### Data brief: lattice parameter b and minimum optical phonon frequency of crystals of space group Pnma that contain silicon

For 9 crystals of space group Pnma that contain silicon, the lattice parameter b and minimum optical phonon frequency were calculated with PET-OMAD-S using UPET. The results are tabulated below.

| crystal | b (Å) | min. optical phonon at Γ (cm⁻¹) |
|---|---|---|
| Ba2Si | 5.3322 | 40 |
| SrCaSi | 4.8880 | 73 |
| PtWSi | 3.9896 | 76 |
| TiPtSi | 3.7833 | 79 |
| ZrPtSi | 3.8876 | 83 |
| HfWSi | 3.4771 | 100 |
| HfPdSi | 3.8526 | 104 |
| NbPdSi | 3.7624 | 106 |
| HfSi | 3.7586 | 109 |

Across the table, the minimum optical phonon frequency ranged from 40 cm⁻¹ for Ba2Si to 109 cm⁻¹ for HfSi. The minimum optical phonon frequency mostly fell as the lattice parameter b rose across the table. Against this, NbPdSi had a larger lattice parameter b than HfWSi (3.7624 Å and 3.4771 Å), while its minimum optical phonon frequency was higher (106 cm⁻¹ and 100 cm⁻¹). The 3 crystals that contain hafnium had a mean minimum optical phonon frequency of 104 cm⁻¹. The others had a mean of 76 cm⁻¹.